Here we look at 10 crystals of space group P2_1/m that contain silicon. For each one, PBE calculations in CP2K gave the lattice parameter b and volume per atom shown in the table.

```json
[
  {"crystal": "Hf2NiPtSi2", "b (Å)": 3.85, "volume per atom (Å³)": 15.455},
  {"crystal": "NiPdSi2", "b (Å)": 3.43, "volume per atom (Å³)": 13.711},
  {"crystal": "Ni2SiGe", "b (Å)": 3.42, "volume per atom (Å³)": 13.122},
  {"crystal": "CoNi2IrSi4", "b (Å)": 3.32, "volume per atom (Å³)": 12.749},
  {"crystal": "TiTaSi4", "b (Å)": 3.58, "volume per atom (Å³)": 14.773},
  {"crystal": "Si2GeSn", "b (Å)": 4.13, "volume per atom (Å³)": 24.987},
  {"crystal": "ZrTiSi2", "b (Å)": 3.72, "volume per atom (Å³)": 16.473},
  {"crystal": "Si3C", "b (Å)": 3.58, "volume per atom (Å³)": 15.594},
  {"crystal": "Pt2SiGe", "b (Å)": 3.69, "volume per atom (Å³)": 16.199},
  {"crystal": "Pd2SiGe", "b (Å)": 3.53, "volume per atom (Å³)": 16.015}
]
```

Where the lattice parameter b is larger, the volume per atom is usually larger too. An exception is Hf2NiPtSi2: its lattice parameter b is larger than that of Pt2SiGe (3.85 Å against 3.69 Å), yet its volume per atom is smaller (15.455 Å³ against 16.199 Å³). A series in which one element moves down its group shows the volume per atom increasing at every step: Ni2SiGe 13.122 Å³, Pd2SiGe 16.015 Å³, Pt2SiGe 16.199 Å³. Since PBE usually gives volumes a bit larger than measured, its densities tend to be a bit too low.